## Crystals that contain gold: formation energy, volume per atom and density

Below are the calculated formation energy, volume per atom and density of 16 crystals that contain gold. The calculations used PBEsol as implemented in VASP. The mean atomic mass depends only on the formula of a crystal and is therefore not part of the calculated results.

| crystal | structure | formation energy (eV/atom) | volume per atom (Å³) | mean atomic mass (u) | density (g/cm³) |
|---|---|---|---|---|---|
| ScInAu2F6 | Fm-3m | -1.91 | 14.62 | 66.8 | 7.584 |
| LiYAuP2 | Pmmm | -0.81 | 16.66 | 71.0 | 7.070 |
| MnCdAu2Cl6 | R3 | -0.63 | 23.09 | 77.4 | 5.567 |
| AlAuSeO | P4/nmm | -1.28 | 15.92 | 79.7 | 8.316 |
| Cu5AuBr6 | P3m1 | -0.26 | 22.67 | 82.8 | 6.067 |
| Ti3Au | Cu3Au type | -0.27 | 16.20 | 85.1 | 8.729 |
| MgHf4Al6Au | C2/m | -0.42 | 17.36 | 91.4 | 8.744 |
| CdAu2SiSe4 | I-4 | -0.20 | 24.80 | 106.3 | 7.118 |
| Ga2Ag2Au | Aea2 | -0.01 | 17.68 | 110.4 | 10.370 |
| InCuAu2Sn4 | Pmn2_1 | -0.08 | 22.94 | 130.9 | 9.474 |
| Zn3CdAu4 | R-3m | -0.11 | 16.32 | 137.1 | 13.944 |
| AuPd | NiAs type | 0.41 | 18.58 | 151.7 | 13.556 |
| InAu4Sb | R3 | -0.05 | 19.70 | 170.7 | 14.392 |
| NdAuPb | P6_3/mmc | -0.60 | 24.76 | 182.8 | 12.260 |
| SmYAu2Bi4 | P4mm | -0.59 | 25.63 | 183.6 | 11.900 |
| AgAuPb8 | C222 | 0.02 | 28.19 | 196.2 | 11.560 |

There is a general tendency for a higher mean atomic mass to go with a higher density. A departure from this pattern is seen for AgAuPb8 and Zn3CdAu4. Their mean atomic masses are 196.2 u and 137.1 u, so AgAuPb8 has the higher mean atomic mass, but the densities are 11.560 g/cm³ and 13.944 g/cm³, so the density of AgAuPb8 is lower. Density equals mean atomic mass over volume per atom. The atoms of AgAuPb8 are heavier than those of Zn3CdAu4, but they also take up more room, 28.19 Å³ compared with 16.32 Å³, and this is what makes AgAuPb8 the less dense crystal. Likewise, Cu5AuBr6 has the higher mean atomic mass when set against ScInAu2F6, at 82.8 u versus 66.8 u, while its density, at 6.067 g/cm³, is lower than the 7.584 g/cm³ of ScInAu2F6. Cu5AuBr6 is less dense than ScInAu2F6 even though its atoms are heavier on average. The reason is that the volume per atom of Cu5AuBr6 is 22.67 Å³, compared with 14.62 Å³ for ScInAu2F6, and in the ratio that defines density this larger volume wins out. The highest density in the table belongs to InAu4Sb (14.392 g/cm³), the lowest to MnCdAu2Cl6 (5.567 g/cm³).